Minimum optical phonon frequency and density of states near the Fermi level in a set of crystals that contain niobium

The table below gives the minimum optical phonon frequency and density of states near the Fermi level of 8 crystals that contain niobium. I calculated all values with PBEsol in the unnamed code.

```
crystal    structure  min. optical phonon at Γ (cm⁻¹)  DOS within 0.2 eV of the Fermi level (states/eV per atom)
TiNbPb2O6     P4/mmm                           -26.92                                                       0.24
TiTaNb2N4       P3m1                            95.48                                                       0.26
Ti2TaNbC4     P4/mmm                           134.48                                                       0.31
NbSi3N4        Pm-3m                          -321.95                                                       0.42
NbMoN2          Pnnm                           141.71                                                       0.44
NbNF            Cmmm                           -71.87                                                       0.53
Ti5NbC3         P31m                           206.00                                                       0.87
Nb5Co4W       P4/mmm                            34.60                                                       1.11
```

No clear trend links the minimum optical phonon frequencies in the table to the densities of states near the Fermi level. The density of states near the Fermi level is highest for Nb5Co4W and lowest for TiNbPb2O6, with values of 1.11 states/eV per atom and 0.24 states/eV per atom. Where the table gives a phonon frequency with a minus sign, the frequency is in fact imaginary. Such a mode means that the crystal is not stable in the form I computed.